# Table of substitution energy and density of states near the Fermi level for point defects in crystals that contain tin

Calculated values of substitution energy and density of states near the Fermi level are given for 7 point defects in crystals that contain tin. All calculations were carried out in VASP 6.6.1 at the r2SCAN+rVV10 level.

| crystal | crystal structure | defect | substitution energy (eV) | DOS within 0.4 eV of the Fermi level (states/eV per atom) |
|---|---|---|---|---|
| PtSnSe4 | P-3m1 | Sb-doped, cell of 24 atoms | 0.85 | 0.168 |
| NbW2SnS8 | P-6m2 | Se-doped, cell of 36 atoms | 0.48 | 0.217 |
| Ge2SnSb2Te6 | R3m | Ga-doped, cell of 33 atoms | -0.40 | 0.178 |
| SnO | P4/nmm | Ga-doped, cell of 32 atoms | 0.41 | 0.085 |
| Sn3Te4 | R-3m | As-doped, cell of 28 atoms | 0.74 | 0.458 |
| GeSn | P3m1 | Pb-doped, cell of 24 atoms | 0.54 | 0.129 |
| GeSn6C5 | P3m1 | N-doped, cell of 36 atoms | -0.34 | 0.215 |

Within this set, the density of states near the Fermi level cannot be inferred from the substitution energy in any clear way.

All defects are taken as neutral. Their energies are given for exchange of atoms with the pure elements.